Gap between filled and empty levels and defect formation energy of point defects in crystals that contain tellurium

We report gap between filled and empty levels and defect formation energy of 9 point defects in crystals that contain tellurium, all computed with PBE using ABINIT.

| crystal | crystal structure | defect | gap between filled and empty levels (eV) | defect formation energy (eV) |
|---|---|---|---|---|
| Si2TeS3 | C2 | S-on-Te antisite, cell of 36 atoms | 2.24 | -0.88 |
| MgZnCd2Te4 | Cm | Cd-on-Zn antisite, cell of 32 atoms | 1.04 | -0.07 |
| In2TeC | R3m | In-on-Te antisite, −1% biaxial strain in the (0001) plane, cell of 28 atoms | 0.00 | 1.23 |
| SnPb2TeS2 | P3m1 | S interstitial, cell of 25 atoms | 0.26 | 1.37 |
| Cd4Hg2TeS5 | Cm | S vacancy (site 3 of 5), cell of 23 atoms | 0.55 | 1.41 |
| Be2Cd2TeS3 | P3m1 | S vacancy (next to 1 Be), cell of 31 atoms | 0.00 | 1.76 |
| ZnHgTeSe | Pmm2 | Se vacancy, +0.5% biaxial strain in the (100) plane, cell of 31 atoms | 0.48 | 1.85 |
| ZnCd3Te4 | P3m1 | Zn vacancy, cell of 31 atoms | 0.00 | 2.26 |
| Mg2Zn3Te4Se | R3m | Mg vacancy (next to 4 Te), cell of 29 atoms | 0.00 | 3.26 |

Where the gap between filled and empty levels is larger, the defect formation energy is usually lower. The trend does not hold for the Se vacancy in ZnHgTeSe and the In-on-Te antisite in In2TeC: with a larger gap between filled and empty levels (0.48 eV against 0.00 eV), the Se vacancy in ZnHgTeSe has a higher defect formation energy (1.85 eV against 1.23 eV). Energies are given for neutral defects, referenced to the pure elements for exchanged atoms.